## Calculated volume per atom, shear modulus, longitudinal speed of sound and bulk modulus for crystals of two elements

The table lists volume per atom, shear modulus, longitudinal speed of sound and bulk modulus for 7 crystals of two elements, calculated with r2SCAN in VASP.

| crystal | structure | volume per atom (Å³) | shear modulus (GPa) | longitudinal speed of sound (km/s) | bulk modulus (GPa) |
|---|---|---|---|---|---|
| SeO3 | R-3c | 9.55 | 146.0 | 7.8 | 143.5 |
| Si3Sn | P3m1 | 23.55 | 51.9 | 6.4 | 76.6 |
| PbO2 | Pbcn | 13.77 | 45.5 | 4.4 | 123.9 |
| InI | CsCl type | 37.47 | 7.0 | 2.3 | 19.7 |
| Cd3Mo | Cu3Au type | 18.73 | 54.9 | 4.4 | 115.9 |
| CaSe | rock salt | 26.24 | 36.8 | 5.2 | 51.5 |
| WGe2 | I4/mmm | 15.07 | 155.9 | 5.7 | 192.0 |

In most pairs of crystals, the one with the higher bulk modulus has the smaller volume per atom. The tendency does not hold for WGe2 and SeO3. Although the bulk modulus of WGe2 is higher (192.0 GPa compared with 143.5 GPa), its volume per atom of 15.07 Å³ is larger than the 9.55 Å³ of SeO3. Among these crystals, InI has the largest volume per atom, 37.47 Å³, and SeO3 has the smallest, 9.55 Å³.